# Computed volume per atom, density and density of states near the Fermi level for a set of crystals of space group Cm

With the unnamed code, the volume per atom, density and density of states near the Fermi level were computed at the PBEsol level for 10 crystals of space group Cm, which are collected in the following table.

```
crystal      volume per atom (Å³)  density (g/cm³)  DOS within 0.2 eV of the Fermi level (states/eV per atom)
Ti3NbCN3                      9.8              6.2                                                        0.4
NbN                          11.7              7.6                                                        0.4
NiCu2Pt                      12.2             13.0                                                        0.9
Co3Ni3Pd4                    12.3             10.5                                                        1.2
TiNi2Pt2Mo                   13.5             13.4                                                        0.7
AlGaIn2AsN3                  15.4              6.0                                                        0.1
ZrCu                         16.9              7.6                                                        1.0
SiSn                         26.6              4.6                                                        0.1
ZnSnTe2                      27.5              6.6                                                        0.2
SiSnPb8                      38.1              7.9                                                        0.2
```

The density of states near the Fermi level and the density largely increase together: the higher the density, the higher the density of states near the Fermi level in most cases. One deviation is found for TiNi2Pt2Mo and Co3Ni3Pd4. The density is 13.4 g/cm³ for TiNi2Pt2Mo and 10.5 g/cm³ for Co3Ni3Pd4, while the density of states near the Fermi level is 0.7 states/eV per atom and 1.2 states/eV per atom, so the density of states near the Fermi level of TiNi2Pt2Mo is lower despite its higher density. An additional exception is observed when SiSnPb8 is compared with Ti3NbCN3. The density of SiSnPb8 is higher (7.9 g/cm³ against 6.2 g/cm³), whereas its density of states near the Fermi level (0.2 states/eV per atom) is lower than that of Ti3NbCN3 (0.4 states/eV per atom).

It is not shown by calculations of this type that all of these crystals can be made. Some have so far only been described on paper.